## Results for crystals of three elements: volume per atom, elastic constant C12, Debye temperature and Young's modulus

Listed below are the volume per atom, elastic constant C12, Debye temperature and Young's modulus of 9 crystals of three elements, each of them calculated at the MACE-MPA-0 level with MACE 0.3.16.

| crystal | volume per atom (Å³) | C12 (GPa) | elastic Debye temperature (K) | Young's modulus (GPa) |
|---|---|---|---|---|
| CsGaCl3 (cubic perovskite) | 28.61 | 24.50 | 205 | 34 |
| ScZnTl (P6_3/mmc) | 20.72 | 56.51 | 272 | 108 |
| In4Ni3Pt (R3) | 16.73 | 84.96 | 211 | 73 |
| Ta2RuW (P4/mmm) | 16.55 | 199.69 | 350 | 307 |
| Fe2SbSe (P-6m2) | 16.43 | 47.74 | 289 | 99 |
| GaPd5P (P4/mmm) | 15.15 | 134.61 | 325 | 153 |
| Ru4WMo3 (P-6m2) | 14.93 | 210.07 | 358 | 229 |
| GaCo4Ru3 (P4/mmm) | 12.45 | 163.96 | 456 | 265 |
| Fe2NiCu (P3m1) | 11.85 | 129.20 | 353 | 128 |

The largest volume per atom in the table is found for CsGaCl3, namely 28.61 Å³, and the smallest for Fe2NiCu, namely 11.85 Å³. On the whole, crystals with a larger volume per atom tend to have a lower Debye temperature, although the tendency is not without exceptions. ScZnTl runs against this tendency: its volume per atom of 20.72 Å³ is larger than that of In4Ni3Pt (16.73 Å³), yet its Debye temperature, 272 K, is higher than the 211 K found for In4Ni3Pt.